Sheets that contain oxygen, ionisation energy, energy above the bulk, mean nearest-neighbour distance and electron affinity

For 13 sheets that contain oxygen I computed the ionisation energy, energy above the bulk, mean nearest-neighbour distance and electron affinity using r2SCAN+rVV10 as implemented in the unnamed code. The values are collected below.

\begin{tabular}{lrrrrr}
\hline
crystal & form & ionisation energy (eV) & energy above the bulk (J/m²) & mean nearest-neighbour distance (Å) & electron affinity (eV) \\
\hline
ZnMoO4 & 2 layers & 8.0 & 0.44 & 1.829 & 4.91 \\
PbSeO3 & 2 layers & 6.0 & 0.90 & 1.830 & 2.29 \\
V2O5 & 2 layers & 9.1 & 0.51 & 1.684 & 6.88 \\
NbI2O & single layer & 5.5 & 0.26 & 2.335 & 4.38 \\
HgSO4 & single layer & 7.6 & 0.80 & 1.586 & 4.82 \\
TiGeO3 & single layer & 6.1 & 0.25 & 1.913 & 4.09 \\
PdN2O6 & single layer & 7.3 & 0.37 & 1.329 & 5.31 \\
Tl2O & 2 layers & 5.0 & 0.39 & 2.523 & 3.93 \\
NiO2 & single layer & 8.8 & 0.36 & 1.855 & 6.92 \\
MgMn2O8 & 3 layers & 8.7 & 0.37 & 1.628 & 6.83 \\
CoMoTeO6 & 2 layers & 6.5 & 0.56 & 1.848 & 4.93 \\
MoO3 & 3 layers & 8.9 & 0.42 & 1.755 & 6.59 \\
SnO & 5 layers & 4.3 & 0.53 & 2.216 & 4.05 \\
\hline
\end{tabular}

As a rule, a higher ionisation energy goes with a larger electron affinity in this table. An exception I find is ZnMoO4, whose ionisation energy (8.0 eV) is higher than that of PdN2O6 (7.3 eV) while its electron affinity (4.91 eV) is smaller than that of PdN2O6 (5.31 eV). The largest electron affinity here belongs to NiO2, at 6.92 eV. At the other end is PbSeO3, with 2.29 eV.